The table below lists the Debye temperature and maximum zone-centre phonon frequency without LO shift I have calculated so far for 9 crystals that contain iridium, using PET-OMat-S in UPET 0.3.1.

| crystal | structure | elastic Debye temperature (K) | max. phonon at Γ, no LO shift (cm⁻¹) |
|---|---|---|---|
| Ir7Sb | Fm-3m | 370.79 | 197.6 |
| CuPtIrRu | P4mm | 368.37 | 232.6 |
| AlCo2Ir | P4/mmm | 428.90 | 314.5 |
| TiAlCoIr | P4mm | 387.20 | 385.2 |
| Co2NiIr | R-3m | 435.62 | 263.0 |
| NiIr2Si6 | I4/mmm | 299.96 | 378.2 |
| Co2RhIr | Cm | 424.00 | 234.9 |
| Mn2Ir7 | P-31m | 405.55 | 247.4 |
| Ir2SiGe | P2_1 | 300.53 | 307.0 |

Co2NiIr comes out with the highest Debye temperature in the table, 435.62 K, while the lowest Debye temperature, 299.96 K, belongs to NiIr2Si6. Knowing the Debye temperature of a crystal here tells me little about its maximum zone-centre phonon frequency without LO shift. The mean Debye temperature differs between the two groups, at 418.93 K for the 4 crystals that contain cobalt and 349.04 K for all others.